The table below gives elastic constant C12, density, elastic constant C44 and shear modulus for 9 crystals that contain cadmium. All values were obtained from PET-OMat-S calculations carried out in UPET 0.3.1.

```
crystal              C12 (GPa)  density (g/cm³)  C44 (GPa)  shear modulus (GPa)
CdNi6Hg2Pb3 (P-6m2)         76             11.3      29.25                   37
CdAuSn2 (P-3m1)             36              8.5       7.31                   10
MnCd2 (P4/mmm)               7              6.9      29.33                   23
Cd3Hg3Te5Se (P3m1)          28              6.4      11.27                   13
MgCd3Co2O6 (P31m)           84              5.5      23.22                   27
ZnCd3Se3S (R3m)             37              5.1      15.91                   18
Zn3Cd2SeS4 (R3m)            42              4.5      18.27                   23
Mg2Cd4SeS5 (P3m1)           43              4.0      15.77                   17
Mg2Cd2TeS3 (P3m1)           37              3.8      14.93                   15
```

The density ranges from 3.8 g/cm³ for Mg2Cd2TeS3 to 11.3 g/cm³ for CdNi6Hg2Pb3. Within this table, the density and the elastic constant C44 show no clear relation. The 4 crystals that contain sulfur have a mean density of 4.3 g/cm³, the others one of 7.7 g/cm³.